**Crystals of space group R3m and their calculated formation energy, mean nearest-neighbour distance and band gap**

Unnamed-code calculations at the r2SCAN+rVV10 level were carried out for 9 crystals of space group R3m, and the resulting formation energy, mean nearest-neighbour distance and band gap are tabulated below.

| crystal | formation energy (eV/atom) | mean nearest-neighbour distance (Å) | band gap (eV) |
|---|---|---|---|
| CuPdSi2Ge2 | 0.05 | 2.4726 | 0.0 |
| SiPbAs2 | 0.05 | 2.4431 | 0.2 |
| In4Se3S | -0.67 | 2.6146 | 0.8 |
| CoNiPdRuSi8 | -0.33 | 2.3435 | 0.0 |
| SnPbTeSe2 | -0.38 | 2.8510 | 0.0 |
| Sc2TeSe2 | -1.74 | 2.7357 | 0.7 |
| BaCaNCl | -1.74 | 2.6552 | 1.9 |
| Zn2AsBr | -0.49 | 2.4223 | 0.0 |
| Mg3AlGaO6 | -2.74 | 1.9321 | 3.8 |

Of all entries, the mean nearest-neighbour distance is largest for SnPbTeSe2 (2.8510 Å) and smallest for Mg3AlGaO6 (1.9321 Å). No clear relation between the formation energy and the mean nearest-neighbour distance is apparent in this table.